Results for crystals that contain strontium: maximum zone-centre phonon frequency without LO shift, formation energy and density

This table gives the maximum zone-centre phonon frequency without LO shift, formation energy and density for 10 crystals that contain strontium. The values come from calculations with SevenNet-l3i5, done in SevenNet.

```
crystal	max. phonon at Γ, no LO shift (cm⁻¹)	formation energy (eV/atom)	density (g/cm³)
Sr3Ga (Fm-3m)	102	-0.019	3.69
SrCaH4 (Pmn2_1)	1121	-0.529	2.72
SrCa2Sb2 (P-3m1)	166	-1.012	3.74
Sr4Bi2O (I4/mmm)	278	-1.479	5.74
Sr2LiAuO4 (P4/mmm)	571	-1.871	6.36
Sr4NbAsO8 (C2/m)	639	-2.470	5.03
BaSrHfPbO6 (F-43m)	751	-2.518	7.68
Sr2LaNbO6 (P4/mmm)	750	-2.677	5.09
SrTi2SnO6 (Amm2)	662	-2.695	5.18
SrHf2PbO6 (P4/mmm)	734	-2.953	8.70
```

The density and the formation energy tend to move in opposite directions. Where the density is higher, the formation energy is mostly lower. Sr2LiAuO4 and Sr2LaNbO6 go against this tendency. The density of Sr2LiAuO4 is higher, 6.36 g/cm³ against 5.09 g/cm³. Yet its formation energy is higher, −1.871 eV/atom against −2.677 eV/atom. Among the crystals, 7 contain oxygen. Their mean density is 6.25 g/cm³, against 3.38 g/cm³ for the rest.